# Maximum gap near the Fermi level and substitution energy for a set of tellurium-doped crystals

The table below lists the maximum gap near the Fermi level and substitution energy of 13 tellurium-doped crystals, calculated with r2SCAN+D3(BJ) in the unnamed code.

| crystal | crystal structure | defect | max. gap near the Fermi level (eV) | substitution energy (eV) |
|---|---|---|---|---|
| InSe | P6_3/mmc | Te-doped, cell of 32 atoms | 0.90 | 0.5 |
| ZnSnP2 | P-4m2 | Te-doped, cell of 32 atoms | 0.68 | 1.0 |
| Al3Ga5Se4S4 | P3m1 | Te-doped, cell of 48 atoms | 1.15 | 1.4 |
| K3I2Cl | P-3m1 | Te-doped, cell of 24 atoms | 3.35 | 2.9 |
| SnS2 | P6_3mc | Te-doped, cell of 54 atoms | 1.13 | 1.9 |
| In2S3 | R-3c | Te-doped, cell of 40 atoms | 1.16 | 3.6 |
| GaS | P6_3/mmc | Te-doped, cell of 32 atoms | 1.83 | 1.2 |
| GeS2 | P4_2/nmc | Te-doped, cell of 24 atoms | 0.66 | 1.0 |
| ZnS | R3m | Te-doped, cell of 30 atoms | 2.40 | 1.5 |
| SiS2 | CdI2 type | Te-doped, cell of 72 atoms | 1.31 | 1.8 |
| Bi2Se3 | R-3m | Te-doped, cell of 35 atoms | 0.68 | 0.6 |
| WSeS | P-6m2 | Te-doped, cell of 48 atoms | 0.78 | 1.0 |
| W2Se3S | P3m1 | Te-doped, cell of 24 atoms | 0.96 | 0.9 |

- Of all entries, Te-doped K3I2Cl has the largest maximum gap near the Fermi level at 3.35 eV, while Te-doped GeS2 has the smallest at 0.66 eV.
- As a general tendency, a larger maximum gap near the Fermi level goes with a higher substitution energy in this table.
- Compare Te-doped InSe with Te-doped GeS2. The maximum gap near the Fermi level of Te-doped InSe is larger (0.90 eV against 0.66 eV), yet its substitution energy (0.5 eV) is lower than that of Te-doped GeS2 (1.0 eV).